For 7 crystals that contain palladium, the formation energy, density and mean nearest-neighbour distance were calculated with revPBE using GPAW 26.7.0, and the results are given below. The mean atomic mass is not a calculated result but follows from the formula.

| crystal | formation energy (eV/atom) | mean atomic mass (u) | density (g/cm³) | mean nearest-neighbour distance (Å) |
|---|---|---|---|---|
| Ni2PdSn (F-43m) | -0.1676 | 86 | 9.719 | 2.669 |
| Pd3Sn (Cu3Au type) | -0.4795 | 109 | 10.846 | 2.873 |
| HfPdRuSi2 (I-4m2) | -0.6620 | 88 | 9.293 | 2.489 |
| NaLiMg2Pd2H6 (P-3m1) | -0.1145 | 25 | 3.342 | 1.878 |
| PdPt2 (P-3m1) | -0.0195 | 166 | 17.483 | 2.805 |
| PdPtTe2 (P-3m1) | -0.2812 | 139 | 10.289 | 2.827 |
| Ba2NaLiPd2H6 (P-3m1) | -0.3729 | 44 | 4.465 | 2.067 |

Of all entries, Pd3Sn has the largest mean nearest-neighbour distance, 2.873 Å, and NaLiMg2Pd2H6 the smallest, 1.878 Å. Where the mean nearest-neighbour distance is larger, the density is usually higher too. Compare Pd3Sn and PdPt2: the mean nearest-neighbour distance is 2.873 Å for Pd3Sn and 2.805 Å for PdPt2, yet the density of Pd3Sn, 10.846 g/cm³, is lower than that of PdPt2, 17.483 g/cm³.